# Table of electron affinity and band gap for films with (111) faces

The 8 films with (111) faces in this table are compared by electron affinity and band gap. The calculations used HSE06@PBE and were run in GPAW 26.7.0. The crystal structures were relaxed beforehand with PBE.

| crystal | crystal structure | film | electron affinity (eV) | band gap (eV) |
|---|---|---|---|---|
| CdF2(111) | fluorite | 9.5 Å | 4.85 | 5.120 |
| Ca2ClF3(111) | – | 13 Å, Cl at the surface | 2.78 | 6.815 |
| CaF2(111) | fluorite | 9.6 Å | 1.20 | 8.643 |
| C(111) | diamond | 18.6 Å, H-capped | 0.71 | 3.256 |
| Li2O(111) | antifluorite | 5.3 Å | 0.98 | 4.242 |
| Cs2SnCl6(111) | Fm-3m | 18.6 Å | 3.84 | 4.035 |
| BaF2(111) | fluorite | 7.2 Å | 0.98 | 7.975 |
| RbKS(111) | – | 9 Å, K at the surface | 1.28 | 2.756 |

The band gap is largest for CaF2(111) (8.643 eV) and smallest for RbKS(111) (2.756 eV). Knowing the band gap of a crystal in this table does not allow a useful estimate of its electron affinity. Among the 4 crystals that contain fluorine, the band gap averages 7.138 eV, and among the others it averages 3.572 eV.